Here we look at 17 films that contain silicon. For each one, the table gives the mean nearest-neighbour distance and surface energy, calculated with SevenNet-0 using SevenNet.

| crystal | crystal structure | film | mean nearest-neighbour distance (Å) | surface energy (J/m²) |
|---|---|---|---|---|
| BaSi2(11-20) | P6/mmm | 4.1 Å | 2.742 | 0.404 |
| HfSi(100) | Pnma | 6.8 Å | 2.564 | 2.328 |
| PdPtSi2(010) | Pmc2_1 | 12.0 Å | 2.411 | 1.269 |
| CrSi2(0001) | P6_422 | 8.5 Å | 2.416 | 1.510 |
| TiNiSiGe(100) | Pmn2_1 | 3.9 Å | 2.411 | 1.093 |
| HfTiSi2(010) | Pmc2_1 | 5.1 Å | 2.511 | 2.029 |
| W2Si3Ge(010) | Cmmm | 4.0 Å | 2.591 | 1.210 |
| WSiGe(100) | I4mm | 4.9 Å | 2.551 | 1.448 |
| NiIrSi2(010) | Pmc2_1 | 12.0 Å | 2.345 | 2.384 |
| Co2Pd4Si3(010) | Amm2 | 15.5 Å | 2.352 | 1.652 |
| CrSi(001) | P2_13 | 6.8 Å | 2.361 | 1.890 |
| Ta2Si(101) | I4/mcm | 9.8 Å | 2.578 | 2.430 |
| PdSi(100) | Pnma | 8.3 Å | 2.476 | 1.056 |
| Ni2SiGe(100) | P2_1 | 13.7 Å | 2.357 | 0.313 |
| HfSiO4(010) | Cmmm | 13.0 Å | 1.856 | 1.100 |
| NiPdSiGe(010) | P2_1/m | 3.4 Å | 2.289 | 0.925 |
| TiNiSi(001) | Pnma | 14.1 Å | 2.392 | 2.033 |

Of all the crystals in the table, BaSi2(11-20) has the largest mean nearest-neighbour distance, at 2.742 Å, and HfSiO4(010) has the smallest mean nearest-neighbour distance, at 1.856 Å. If we compare the surface energy with the mean nearest-neighbour distance, no clear pattern appears. Knowing one of them here does not tell us much about the other. It is instructive to compare TiNiSiGe(100) with HfSiO4(010). Their surface energy is almost the same (1.093 J/m² and 1.100 J/m²), yet the mean nearest-neighbour distance is 2.411 Å for TiNiSiGe(100) and 1.856 Å for HfSiO4(010).